Crystals that contain phosphorus: maximum atomic spin moment and degree of spin polarisation near the Fermi level

This table holds calculated values of the maximum atomic spin moment and degree of spin polarisation near the Fermi level for 9 crystals that contain phosphorus. All calculations used PBEsol and were run in GPAW. The crystal structures were relaxed beforehand with PBE, a different method from the one used for these values.

| crystal | structure | max. spin moment of an atom (μB) | degree of spin polarisation (%) |
|---|---|---|---|
| Cr2AsP | Pmn2_1 | 0.349 | 11.30 |
| Mn3FeP4 | Pm | 1.505 | 50.17 |
| CsMn2P2 | I4/mmm | 1.801 | 68.61 |
| Cr2AsP | P-6m2 | 2.056 | 24.68 |
| MnNiP | P-62m | 2.303 | 60.99 |
| Mn2P | P-62m | 2.561 | 45.53 |
| Mn3GaP | Pm-3m | 3.125 | 28.64 |
| MnNiPI | P3m1 | 3.275 | 53.16 |
| MnZnPI | P3m1 | 4.086 | 31.38 |

The maximum atomic spin moment does not follow the degree of spin polarisation near the Fermi level in any clear way in this set.